### Calculated density and volume per atom for crystals of space group I4/mmm

Below you'll find 11 crystals of space group I4/mmm with their density and volume per atom. These are calculated values. The method was PBEsol, run in GPAW 26.7.0. Mean atomic mass needs no calculation here. The formula alone gives it.

```
crystal     density (g/cm³)  mean atomic mass (u)  volume per atom (Å³)
Pb4Se3S                8.24                 137.2                27.644
Sn2Pb2SeS3             6.78                 103.4                25.328
Sn3SeS2                5.67                  83.2                24.381
MgSn2SeS2              4.91                  67.5                22.827
KAgO                   4.19                  54.3                21.552
SrPd2Si2               6.51                  71.3                18.193
FeCo8Se6S2             7.02                  62.7                14.829
ZrMn4Al8               4.84                  40.5                13.912
Y2AgO4                 6.39                  50.0                12.990
Hf2TiN2O              11.41                  74.8                10.887
Co                     9.17                  58.9                10.667
```

Crystals with a higher mean atomic mass mostly have a larger volume per atom as well. It is a tendency, not a strict rule. Compare Hf2TiN2O with KAgO. Hf2TiN2O has the higher mean atomic mass of the two, 74.8 u against 54.3 u. Its volume per atom is still smaller, 10.887 Å³ against 21.552 Å³. The largest volume per atom belongs to Pb4Se3S, with 27.644 Å³. The smallest belongs to Co, with 10.667 Å³.